# A computational survey of distance to the site's neighbours, change in volume per atom and maximum atomic spin moment in point defects in crystals that contain oxygen

For 13 point defects in crystals that contain oxygen, the distance to the site's neighbours, change in volume per atom and maximum atomic spin moment were determined by calculation. The method was LDA and the code was Quantum ESPRESSO 7.5.

```
crystal      crystal structure                      defect  mean distance to neighbours (Å)  change in volume (%)  max. spin moment of an atom (μB)
Zr2SiGeO8                  I-4   V-doped, cell of 24 atoms                           2.0886                  −3.2                               0.8
Li3Ti2Ni2O8               C2/m  Co-doped, cell of 30 atoms                           1.8889                  −0.5                               1.4
ZrHf3O8                   Pmm2   V-doped, cell of 24 atoms                           2.2116                   0.2                               0.7
Sr2MnO4                 I4/mmm  Cr-doped, cell of 28 atoms                           1.8831                   0.3                               2.1
SrTiO3                  I4/mcm                     4.17% N                           1.9298                   0.5                               0.4
LaAlO3                    R-3c                     8.33% N                           1.9194                   0.7                               0.5
In2Si2O7                  C2/m                     7.14% N                           1.6617                   0.9                               0.4
Sc2AlInO6                   R3  Ti-doped, cell of 40 atoms                           1.9962                   1.4                               0.4
HfTi3O8                   P2/m                     12.5% N                           2.0657                   1.6                               0.5
Si2CO6                      C2   B-doped, cell of 36 atoms                           1.4437                   1.6                               0.1
SbPO5                     C2/c   F-doped, cell of 28 atoms                           1.5763                   3.5                               0.1
ZrO2                    P2_1/c  La-doped, cell of 24 atoms                           2.3554                   4.5                               0.1
NbAlO4                    Cmmm  As-doped, cell of 24 atoms                           2.3714                   6.6                               0.2
```

A larger maximum atomic spin moment is, for the most part, accompanied by a smaller change in volume per atom. One exception is HfTi3O8 with 12.5% N relative to SrTiO3 with 4.17% N. The maximum atomic spin moment is 0.5 μB for HfTi3O8 with 12.5% N and 0.4 μB for SrTiO3 with 4.17% N, but the change in volume per atom of HfTi3O8 with 12.5% N, 1.6 %, is larger than the 0.5 % of SrTiO3 with 4.17% N. Likewise, Cr-doped Sr2MnO4 exceeds V-doped Zr2SiGeO8 in maximum atomic spin moment, with a larger value of 2.1 μB against 0.8 μB, whilst its change in volume per atom of 0.3 % is larger than the −3.2 % obtained for V-doped Zr2SiGeO8.